The table lists the surface energy and mean nearest-neighbour distance of 11 films with (100) faces that contain carbon, as calculated with SevenNet-0 in SevenNet 0.13.0.

```
crystal          crystal structure    film  surface energy (J/m²)  mean nearest-neighbour distance (Å)
Zr4Hf2C3N3(100)               C2/m   4.9 Å                  2.909                                 2.23
TaNb3V2C6(100)                C2/m   4.6 Å                  2.858                                 2.11
TaNbC2(100)                   C2/m  15.7 Å                  2.746                                 2.19
Zr2CN(100)                  P4/nmm   6.5 Å                  2.484                                 2.20
ZrCoBC(100)                 P4/nmm   5.0 Å                  2.374                                 1.83
Zr6CN5(100)                   C2/m  14.7 Å                  2.033                                 2.25
Ti5WC6(100)                   C2/m  12.8 Å                  1.925                                 2.11
LuC2(100)                   I4/mmm   7.0 Å                  0.917                                 1.66
Si2GeC(100)                 Pmn2_1   5.0 Å                  0.864                                 1.99
KLaC2O6(100)                Pmn2_1   5.1 Å                  0.577                                 1.53
CsCSN(100)                    Pnma  11.9 Å                  0.094                                 1.80
```

For Zr4Hf2C3N3(100), a surface energy of 2.909 J/m² is calculated, which is the highest in the table. The lowest surface energy is that of CsCSN(100), 0.094 J/m². When the crystals are compared by mean nearest-neighbour distance, those with the larger values are mostly found to have a higher surface energy too. An exception is found for Zr6CN5(100) and TaNb3V2C6(100): the mean nearest-neighbour distance of Zr6CN5(100) is larger (2.25 Å against 2.11 Å), yet its surface energy is lower (2.033 J/m² against 2.858 J/m²). A mean surface energy of 2.450 J/m² is found for the 4 crystals that contain zirconium, compared with 1.426 J/m² for the rest.